For this numerical experiment the elastic constant C13, density of states near the Fermi level and elastic constant C12 of 9 crystals of space group P6/mmm were calculated with LDA, using GPAW, and the results are collected in the following table.

```
crystal,C13 (GPa),DOS within 0.2 eV of the Fermi level (states/eV per atom),C12 (GPa)
WB2,282.09,0.45,163
YB2,93.98,0.33,51
MgTiB4,50.13,0.14,48
LuB2,91.16,0.29,54
ScB2,84.00,0.31,54
Ta,105.48,1.01,183
LaCu2,64.26,0.59,97
Hf,57.86,0.80,91
Li2Zn,11.84,0.38,20
```

Crystals with a higher density of states near the Fermi level tend to have a higher elastic constant C12 as well, although the trend is not strict. An exception to the trend appears when Li2Zn is compared with LuB2. The density of states near the Fermi level of Li2Zn, 0.38 states/eV per atom, is higher than that of LuB2, 0.29 states/eV per atom, and still its elastic constant C12 is lower, 20 GPa against 54 GPa. The 5 crystals that contain boron have a mean density of states near the Fermi level of 0.30 states/eV per atom, while the remaining crystals average 0.70 states/eV per atom. Of all the crystals listed, Ta shows the highest density of states near the Fermi level (1.01 states/eV per atom) and MgTiB4 the lowest (0.14 states/eV per atom).